### Lattice parameter a and density across crystals of the CsCl type that contain tantalum

For 11 crystals of the CsCl type that contain tantalum I calculated the lattice parameter a and density with PBE, using VASP 6.6.1, and collected the results in the table below. Unlike the other columns, the mean atomic mass is simply worked out from the formula.

| crystal | a (Å) | density (g/cm³) | mean atomic mass (u) |
|---|---|---|---|
| TaH | 2.7782 | 14.09 | 91.0 |
| LiTa | 3.1089 | 10.39 | 93.9 |
| TaBe | 2.9989 | 11.75 | 95.0 |
| TaN | 2.7517 | 15.52 | 97.5 |
| CaTa | 3.6739 | 7.40 | 110.5 |
| TaV | 3.1724 | 12.06 | 115.9 |
| TaAs | 3.2193 | 12.74 | 127.9 |
| TaBr | 3.3209 | 11.83 | 130.4 |
| ZrTa | 3.4414 | 11.09 | 136.1 |
| TaTl | 3.4366 | 15.77 | 192.7 |
| TaPb | 3.4913 | 15.17 | 194.1 |

As a rough rule, crystals with a higher mean atomic mass here also tend to have a larger lattice parameter a, though not in every case. Compare TaBr with CaTa. Although TaBr has the higher mean atomic mass, 130.4 u against 110.5 u, its lattice parameter a of 3.3209 Å is smaller than that of CaTa, 3.6739 Å. The lattice parameter a ranges from 2.7517 Å for TaN up to 3.6739 Å for CaTa.